# Point defects in crystals that contain nitrogen compared by gap between filled and empty levels and maximum atomic spin moment

This section collects gap between filled and empty levels and maximum atomic spin moment for 10 point defects in crystals that contain nitrogen. The values are results of SCAN calculations carried out with VASP 6.6.1. The crystal structures used here had been relaxed beforehand with PBE.

```json
[
  {"crystal": "ScAlN2", "crystal structure": "P3m1", "defect": "Ge-doped, cell of 36 atoms", "gap between filled and empty levels (eV)": 0.689, "max. spin moment of an atom (μB)": 0.29},
  {"crystal": "Si3N4", "crystal structure": "I-43d", "defect": "Si vacancy, cell of 27 atoms", "gap between filled and empty levels (eV)": 0.476, "max. spin moment of an atom (μB)": 0.52},
  {"crystal": "AlBN2", "crystal structure": "P-4m2", "defect": "Al vacancy, cell of 31 atoms", "gap between filled and empty levels (eV)": 0.362, "max. spin moment of an atom (μB)": 0.49},
  {"crystal": "Mg2SiSnN4", "crystal structure": "C2", "defect": "Bi-doped, cell of 32 atoms", "gap between filled and empty levels (eV)": 0.361, "max. spin moment of an atom (μB)": 0.24},
  {"crystal": "ScAlGa2N4", "crystal structure": "R3m", "defect": "Ga vacancy (site 2 of 2), +0.8% biaxial strain in the (0001) plane, cell of 31 atoms", "gap between filled and empty levels (eV)": 0.000, "max. spin moment of an atom (μB)": 0.38},
  {"crystal": "V3Bi3N8", "crystal structure": "Pm", "defect": "V interstitial, cell of 29 atoms", "gap between filled and empty levels (eV)": 0.000, "max. spin moment of an atom (μB)": 0.52},
  {"crystal": "Al3InN4", "crystal structure": "P-43m", "defect": "N vacancy, cell of 31 atoms", "gap between filled and empty levels (eV)": 0.000, "max. spin moment of an atom (μB)": 0.06},
  {"crystal": "SrMg2N2", "crystal structure": "P-3m1", "defect": "C-doped, cell of 30 atoms", "gap between filled and empty levels (eV)": 0.000, "max. spin moment of an atom (μB)": 0.33},
  {"crystal": "Sc3In2N5", "crystal structure": "C2/m", "defect": "16.7% Ti", "gap between filled and empty levels (eV)": 0.000, "max. spin moment of an atom (μB)": 0.63},
  {"crystal": "Si3Ge3N8", "crystal structure": "R3", "defect": "N vacancy (next to 3 Ge), cell of 27 atoms", "gap between filled and empty levels (eV)": 0.000, "max. spin moment of an atom (μB)": 0.13}
]
```

Among these crystals, Sc3In2N5 with 16.7% Ti has the largest maximum atomic spin moment (0.63 μB), while the N vacancy in Al3InN4 has the smallest (0.06 μB). The gap between filled and empty levels does not follow the maximum atomic spin moment in any evident way for this set of crystals.